### Crystals that contain tantalum: computed Poisson's ratio and Young's modulus

We calculated Poisson's ratio and Young's modulus for 10 crystals that contain tantalum with PET-OMAD-S in UPET 0.3.1, and the results are collected in the table below.

| crystal | structure | Poisson's ratio | Young's modulus (GPa) |
|---|---|---|---|
| TaVN2 | Pmm2 | 0.217 | 522.5 |
| TaNbCS | Imm2 | 0.250 | 354.4 |
| Ta6AlGeC4 | P-6m2 | 0.279 | 285.1 |
| HfTaWC3 | Imm2 | 0.297 | 358.4 |
| Ta3Al | Pm-3n | 0.328 | 174.3 |
| Ta2Nb4C3 | P-3m1 | 0.331 | 205.1 |
| ScTaCd2As2 | F222 | 0.346 | 99.5 |
| Ta2PtW | P4/mmm | 0.362 | 205.2 |
| Ta2Mo | CdI2 type | 0.363 | 165.3 |
| TiTaW2 | Pmmm | 0.393 | 133.0 |

In most cases a higher Young's modulus goes along with a lower Poisson's ratio. Ta2PtW and Ta3Al are a case where it does not hold. Ta2PtW has 205.2 GPa for Young's modulus and Ta3Al has 174.3 GPa, yet the Poisson's ratio of Ta2PtW is higher, at 0.362 against 0.328. For Poisson's ratio, the mean is 0.351 across the 3 crystals that contain tungsten and 0.302 across the others.